# Outward shift of the neighbours, maximum shift of a host atom and density of states near the Fermi level in a set of aluminium vacancies

For this report, the outward shift of the neighbours, maximum shift of a host atom and density of states near the Fermi level of 16 aluminium vacancies were calculated with r2SCAN using VASP 6.6.1, and the results are collected in the following table.

| crystal | crystal structure | defect | mean outward shift of neighbours (Å) | max. shift of a host atom (Å) | DOS within 0.4 eV of the Fermi level (states/eV per atom) |
|---|---|---|---|---|---|
| Al3In3As2N4 | P3m1 | Al vacancy (site 3 of 3), cell of 35 atoms | -0.315 | 0.36 | 0.104 |
| LiAl2Rh | Heusler | Al vacancy, cell of 31 atoms | -0.090 | 0.24 | 0.356 |
| Al7Cu | C2/m | Al vacancy (site 3 of 4), cell of 23 atoms | -0.032 | 0.21 | 0.389 |
| MgAl2 | Cmmm | Al vacancy (site 2 of 3), cell of 35 atoms | -0.020 | 0.18 | 0.388 |
| TiTaNbAl9 | Fmm2 | Al vacancy (next to 8 Al, 2 Ta and 2 Ti), cell of 35 atoms | -0.043 | 0.16 | 0.357 |
| TiAl6W | C2/m | Al vacancy (next to 8 Al, 3 Ti and 1 W), cell of 23 atoms | -0.039 | 0.15 | 0.358 |
| La3Al11 | Immm | Al vacancy (10-fold site), cell of 27 atoms | -0.045 | 0.15 | 0.339 |
| Al2Cu | I4/mcm | Al vacancy, cell of 23 atoms | -0.018 | 0.12 | 0.348 |
| NbAl10Mo | P312 | Al vacancy (site 5 of 5), cell of 35 atoms | -0.007 | 0.11 | 0.467 |
| BaAl4 | I4/mmm | Al vacancy (4-fold site), cell of 44 atoms | 0.004 | 0.09 | 0.261 |
| Al4RhRu3 | Im-3m | Al vacancy, cell of 31 atoms | -0.052 | 0.08 | 0.694 |
| Ta3Al5 | Pmmm | Al vacancy (site 1 of 4), cell of 31 atoms | -0.024 | 0.08 | 0.452 |
| AlRu | CsCl type | Al vacancy, cell of 31 atoms | -0.075 | 0.07 | 0.807 |
| Nb6AlIn | Pm-3 | Al vacancy, cell of 31 atoms | 0.059 | 0.07 | 1.159 |
| Ti4AlAsC2 | P-6m2 | Al vacancy, cell of 31 atoms | 0.012 | 0.07 | 0.553 |
| Ti2AlC | P6_3/mmc | Al vacancy, cell of 31 atoms | 0.010 | 0.03 | 0.461 |

There is a tendency in the table for a larger maximum shift of a host atom to go together with a lower density of states near the Fermi level, even if not every crystal fits it. An example that breaks the trend is the Al vacancy in Al7Cu, whose maximum shift of a host atom of 0.21 Å is larger than the 0.09 Å of the Al vacancy in BaAl4, but whose density of states near the Fermi level of 0.389 states/eV per atom is higher than the 0.261 states/eV per atom of the Al vacancy in BaAl4. The two ends of the range of maximum shift of a host atom are the Al vacancy in Al3In3As2N4, with the largest maximum shift of a host atom of 0.36 Å, and the Al vacancy in Ti2AlC, with the smallest maximum shift of a host atom of 0.03 Å.